Films with (10-10) faces: electron affinity and band gap

Each row of the table is one of 14 films with (10-10) faces, and the columns give its electron affinity and band gap. The numbers were calculated in GPAW 26.7.0 with PBE. The crystal structures were relaxed beforehand with a different method, PBEsol.

| crystal | crystal structure | film | electron affinity (eV) | band gap (eV) |
|---|---|---|---|---|
| ZrSiC2(10-10) | P6_3mc | 8.5 Å | 3.0 | 0.15 |
| Ga3SbAs2(10-10) | – | 10 Å, Sb at the surface | 3.7 | 0.28 |
| InAs(10-10) | wurtzite | 14.9 Å | 4.4 | 0.45 |
| BaNaP(10-10) | P-62m | 20.4 Å | 1.7 | 0.57 |
| Zn3Te2O(10-10) | – | 11 Å, O at the surface | 4.3 | 0.67 |
| GaAs(10-10) | wurtzite | 13.8 Å | 3.9 | 0.93 |
| Ga3As2P(10-10) | P6_3mc | 6.8 Å | 3.9 | 1.14 |
| CdSe(10-10) | wurtzite | 11.2 Å | 4.5 | 1.19 |
| K2HfSb2S6(10-10) | P-3 | 17.6 Å | 2.4 | 1.63 |
| WTeO6(10-10) | R-3 | 5.9 Å | 6.5 | 1.79 |
| AlP(10-10) | wurtzite | 6.7 Å | 4.0 | 1.81 |
| GaInS3(10-10) | R32 | 5.5 Å | 4.4 | 1.99 |
| ZnS(10-10) | wurtzite | 6.6 Å | 3.5 | 2.43 |
| SiC(10-10) | wurtzite | 10.7 Å, H-capped | 2.0 | 2.85 |

WTeO6(10-10) has the largest electron affinity in the table, at 6.5 eV. The smallest electron affinity belongs to BaNaP(10-10), at 1.7 eV. The electron affinity and the band gap do not follow each other in any clear way here.